## Ionisation energy and minimum direct gap for films that contain oxygen

Calculated values (r2SCAN+rVV10, VASP) of the ionisation energy and minimum direct gap are tabulated for 9 films that contain oxygen. Geometries: relaxed earlier with r2SCAN.

| crystal | crystal structure | film | ionisation energy (eV) | minimum direct gap (eV) |
|---|---|---|---|---|
| TiGeO4(010) | Cmmm | 6.4 Å | 8.2 | 2.2 |
| BiVO4(110) | I4_1/amd | 7.7 Å | 7.7 | 2.4 |
| MgZnO2(11-20) | P3m1 | 6.5 Å | 5.9 | 2.7 |
| Al2CO(11-20) | P-6m2 | 6.9 Å | 5.4 | 2.9 |
| LiHC2O2(010) | P-1 | 4.7 Å | 6.5 | 3.3 |
| CaMoO4(001) | I4_1/a | 11.3 Å | 7.7 | 3.7 |
| Sc2HfGeO7(010) | Cm | 4.4 Å | 6.0 | 3.9 |
| MgHf2O5(001) | Cmcm | 15.5 Å | 5.7 | 4.4 |
| ZrSiO4(110) | I4_1/amd | 9.4 Å | 8.2 | 4.8 |

No clear relation between the minimum direct gap and the ionisation energy is seen in this table.